The table lists the band gap, density of states near the Fermi level, volume per atom and minimum optical phonon frequency of 7 crystals of space group R-3m, which I calculated with r2SCAN in GPAW.

| crystal | band gap (eV) | DOS within 0.2 eV of the Fermi level (states/eV per atom) | volume per atom (Å³) | min. optical phonon at Γ (cm⁻¹) |
|---|---|---|---|---|
| PtRu | 0.00 | 1.38 | 14.460 | 116 |
| PtIr | 0.00 | 1.26 | 14.800 | 109 |
| Si3Ge | 0.00 | 0.42 | 22.226 | 57 |
| Si3Sn | 0.00 | 0.48 | 24.895 | 13 |
| SrSi2 | 0.00 | 0.17 | 24.977 | 129 |
| Sb | 0.00 | 0.05 | 31.283 | 111 |
| Bi | 0.00 | 0.07 | 36.684 | 87 |

At the top of the range in minimum optical phonon frequency is SrSi2 with 129 cm⁻¹, at the bottom Si3Sn with 13 cm⁻¹. Across these crystals, the minimum optical phonon frequency shows no clear dependence on the volume per atom. Si3Sn and SrSi2 have nearly the same volume per atom (24.895 Å³ and 24.977 Å³) but clearly different minimum optical phonon frequencies (13 cm⁻¹ and 129 cm⁻¹). For the 3 crystals that contain silicon, the minimum optical phonon frequency averages 66 cm⁻¹, while the others average 106 cm⁻¹.